This table covers 15 point defects in crystals that contain oxygen. It gives their gap between filled and empty levels and maximum shift of a host atom, calculated with LDA. The program was the unnamed code.

| crystal | crystal structure | defect | gap between filled and empty levels (eV) | max. shift of a host atom (Å) |
|---|---|---|---|---|
| CeO2 | I4_1/amd | F interstitial, cell of 31 atoms | 0.00 | 0.483 |
| MgSiO3 | R-3 | Si-on-Mg antisite, cell of 40 atoms | 2.91 | 0.193 |
| YInCdO4 | R3m | O interstitial, cell of 29 atoms | 1.08 | 1.826 |
| ZrHfO4 | P-4m2 | Hf vacancy, +2.4% biaxial strain in the (001) plane, cell of 47 atoms | 0.02 | 0.253 |
| YAl3O6 | R3 | H interstitial, cell of 41 atoms | 0.00 | 0.124 |
| SiO2 | P3_121 | O interstitial, cell of 28 atoms | 4.90 | 0.891 |
| BaTiO3 | Amm2 | O interstitial, +2.4% biaxial strain in the (001) plane, cell of 31 atoms | 1.96 | 0.625 |
| LiNbO2 | P6_3/mmc | O interstitial, cell of 33 atoms | 1.22 | 0.217 |
| AlGaO3 | R3c | Ga-on-Al antisite, cell of 40 atoms | 4.17 | 0.060 |
| Ag2O | Pn-3m | Ag vacancy, cell of 47 atoms | 0.00 | 0.311 |
| Na3ClO | Pm-3m | Li interstitial, cell of 41 atoms | 0.00 | 0.473 |
| Ba2ZrTiO6 | P4mm | Ti vacancy, cell of 39 atoms | 0.00 | 0.292 |
| Hf3Ti3N4O6 | Amm2 | Hf-on-Ti antisite (next to 2 N and 4 O), cell of 48 atoms | 1.95 | 0.122 |
| Li2SiO3 | Cmc2_1 | O interstitial, cell of 49 atoms | 4.07 | 0.708 |
| Y2O3 | R-3c | H interstitial, cell of 31 atoms | 0.95 | 0.096 |

There is no clear link between the maximum shift of a host atom and the gap between filled and empty levels in these data.